## Films that contain germanium: calculated mean nearest-neighbour distance and surface energy

This entry collects mean nearest-neighbour distance and surface energy for 14 films that contain germanium. The values come from PET-OMAD-S calculations carried out in UPET 0.3.1.

| crystal | crystal structure | film | mean nearest-neighbour distance (Å) | surface energy (J/m²) |
|---|---|---|---|---|
| Si2GeC(11-20) | P3m1 | 6.8 Å | 1.9947 | 0.559 |
| WGe2(110) | I4/mmm | 7.0 Å | 2.6083 | 1.702 |
| Mg2Ge(111) | antifluorite | 7.3 Å | 2.7163 | 0.641 |
| Cu2GeS3(010) | Cc | 11.1 Å | 2.2278 | 0.434 |
| GeO2(0001) | P3_221 | 7.7 Å | 1.7579 | 0.865 |
| CoIrSiGe(100) | P2_1 | 4.7 Å | 2.3797 | 1.421 |
| PdGe(001) | Pnma | 9.3 Å | 2.4861 | 1.302 |
| Pd2SiGe(010) | P2_1/m | 3.5 Å | 2.3718 | 1.242 |
| LiPd2Ge(110) | Heusler | 4.2 Å | 2.5636 | 0.918 |
| Ge3TeSeS(010) | Cm | 4.0 Å | 2.5336 | 0.263 |
| ScZrGa2Ge2(010) | Amm2 | 3.9 Å | 2.6753 | 1.302 |
| SiGe2C(11-20) | P3m1 | 5.4 Å | 2.0522 | 0.937 |
| AuGe2SbTe5(11-20) | P3m1 | 6.3 Å | 2.7502 | 0.429 |
| Ge3Sn2Te4Se(010) | Cm | 4.2 Å | 2.7429 | 0.258 |

The largest mean nearest-neighbour distance here belongs to AuGe2SbTe5(11-20) (2.7502 Å), and the smallest to GeO2(0001) (1.7579 Å). Within this set, the surface energy and the mean nearest-neighbour distance vary largely independently of each other.